### Crystals that contain phosphorus compared by effective hole mass and volume per atom

The table below lists the effective hole mass and volume per atom of 10 crystals that contain phosphorus, calculated with PBE in VASP. Unlike the other columns, the mean atomic mass is taken from the formula rather than calculated.

| crystal | mean atomic mass (u) | hole mass (mₑ) | volume per atom (Å³) |
|---|---|---|---|
| LiMgP (Pnma) | 21 | 0.33 | 15.876 |
| SrMg2P2 (P-3m1) | 40 | 0.34 | 23.410 |
| MgGeP2 (I-42d) | 40 | 0.27 | 22.539 |
| Al2GaAsP2 (P3m1) | 43 | 0.21 | 21.742 |
| Al2Ga2InP5 (Cm) | 46 | 0.27 | 21.857 |
| Na5Sb5P6H2 (Cm) | 51 | 0.73 | 23.803 |
| Al5Sb2As2P (C2) | 56 | 0.25 | 25.381 |
| Al2Ga3As4P (R3m) | 59 | 0.14 | 23.082 |
| Ga3As2P (Cm) | 65 | 0.11 | 22.718 |
| Ga2InAsP2 (Imm2) | 65 | 0.11 | 23.562 |

Crystals with a larger effective hole mass mostly have a lower mean atomic mass, though not in every case. One exception: Na5Sb5P6H2 has the larger effective hole mass (0.73 mₑ against 0.27 mₑ for MgGeP2), yet its mean atomic mass (51 u) is higher than that of MgGeP2 (40 u). Of the crystals in the table, 5 contain arsenic. Their mean effective hole mass is 0.16 mₑ, compared with 0.39 mₑ for the remainder.

Some of these crystals exist only on paper, and calculations like these do not tell which ones can be made.